Elastic constant C33 and Young's modulus in crystals of three elements

Below are 15 crystals of three elements. For each, the table gives elastic constant C33 and Young's modulus, calculated with PET-OMat-S in UPET 0.3.1.

| crystal | structure | C33 (GPa) | Young's modulus (GPa) |
|---|---|---|---|
| Zr2Ru3N5 | R-3m | 391.0 | 380 |
| VCoSi | P-62m | 261.5 | 254 |
| Li5BrCl4 | I4/mmm | 47.2 | 47 |
| Mn2NiO3 | P-3m1 | 261.9 | 194 |
| Sn4Te3Se | P4/mmm | 104.2 | 52 |
| Sc2GeTe | I-42d | 58.4 | 14 |
| TaNi6Si4 | P-6m2 | 280.0 | 197 |
| MnCuPt | P3m1 | 235.9 | 136 |
| YScSn | I4/mmm | 128.1 | 92 |
| ZnSiO3 | R-3 | 270.6 | 161 |
| Li3PO4 | I-42m | 100.5 | 108 |
| TaSeN | P4/nmm | 229.2 | 183 |
| CoAgSn2 | P-3m1 | 124.0 | 71 |
| Ni5Pt3Si4 | P3m1 | 142.4 | 140 |
| BaMg2Bi2 | P-3m1 | 55.0 | 47 |

Zr2Ru3N5 has the highest Young's modulus in the table, at 380 GPa. Sc2GeTe has the lowest Young's modulus, at 14 GPa. Elastic constant C33 and Young's modulus tend to move together. Where the elastic constant C33 is higher, the Young's modulus is mostly higher. ZnSiO3 goes against this. Its elastic constant C33 is higher than that of VCoSi, 270.6 GPa against 261.5 GPa. Yet its Young's modulus is lower: 161 GPa against 254 GPa. Of the crystals listed, 3 contain tin. On average their Young's modulus is 72 GPa, against 155 GPa for the rest.